Minimum direct gap, effective hole mass and effective electron mass of crystals of four elements

Listed below are 12 crystals of four elements with their minimum direct gap, effective hole mass and effective electron mass, as calculated with LDA in SIESTA. The crystal structures had been relaxed beforehand with PBEsol.

| crystal | structure | minimum direct gap (eV) | hole mass (mₑ) | electron mass (mₑ) |
|---|---|---|---|---|
| Cs2Sn2BrCl5 | Cmmm | 0.460 | 0.06 | 0.111 |
| Ba2CaSn3O9 | Cmmm | 1.029 | 0.99 | 0.160 |
| Al2GaBAs4 | P-42m | 1.046 | 0.18 | 0.232 |
| YScGaN3 | Imm2 | 1.504 | 0.51 | 0.339 |
| Si2GeSnO8 | Pm | 2.107 | 1.38 | 0.342 |
| YSc2Ga3N6 | Cm | 1.082 | 0.68 | 0.434 |
| Zr2HfSnS8 | I-4 | 0.959 | 0.50 | 0.478 |
| TaPb2BiO6 | Amm2 | 1.826 | 0.58 | 0.513 |
| Hf2SiGeO8 | P-4m2 | 2.978 | 3.44 | 0.612 |
| SrTiAl2O6 | P4/mmm | 0.883 | 0.62 | 0.834 |
| ZnSnBi2O6 | R3 | 3.197 | 2.09 | 1.054 |
| Ti2GeSnO8 | Cmm2 | 1.397 | 1.62 | 1.353 |

ZnSnBi2O6 showed the largest minimum direct gap in the table (3.197 eV), while the smallest minimum direct gap, 0.460 eV, was found for Cs2Sn2BrCl5. The table showed a tendency for crystals of larger minimum direct gap to have a larger effective hole mass. Compared with Ba2CaSn3O9, YScGaN3 had a larger minimum direct gap, 1.504 eV against 1.029 eV, but a smaller effective hole mass, 0.51 mₑ against 0.99 mₑ, contrary to the tendency. Averaged over the 7 crystals that contain oxygen, the minimum direct gap was 1.917 eV, and over the rest 1.010 eV.